This table covers 13 crystals of space group I4/mmm. Their mean nearest-neighbour distance and density were calculated in VASP at the PBE+D3(BJ) level. The mean atomic mass column is taken from the formulas rather than computed.

| crystal | mean nearest-neighbour distance (Å) | mean atomic mass (u) | density (g/cm³) |
|---|---|---|---|
| Mg2SiO4 | 1.81 | 20 | 3.65 |
| Mg2ZnO3 | 2.11 | 27 | 4.71 |
| Sr3Co2Cl2O5 | 2.25 | 44 | 4.97 |
| Sn2CS2 | 2.37 | 63 | 5.83 |
| Hf2CO2 | 2.17 | 80 | 8.69 |
| PdAs2 | 2.70 | 85 | 8.35 |
| Ce2TeO2 | 2.56 | 88 | 7.20 |
| Ca4SbI5 | 3.08 | 92 | 3.77 |
| CaHg2P2 | 2.63 | 101 | 7.50 |
| WAs2 | 2.66 | 111 | 10.61 |
| CaHg2As2 | 2.73 | 118 | 7.83 |
| Hf2Te2C | 2.51 | 125 | 8.43 |
| CuBi2 | 2.94 | 161 | 11.14 |

The largest mean nearest-neighbour distance in the table belongs to Ca4SbI5 (3.08 Å), the smallest to Mg2SiO4 (1.81 Å). Looking across the table, mean nearest-neighbour distance and mean atomic mass mostly move together, a larger mean nearest-neighbour distance usually meaning a higher mean atomic mass. PdAs2 runs against this trend: its mean nearest-neighbour distance is larger than that of Hf2Te2C (2.70 Å against 2.51 Å), yet its mean atomic mass, at 85 u, is lower than the 125 u of Hf2Te2C.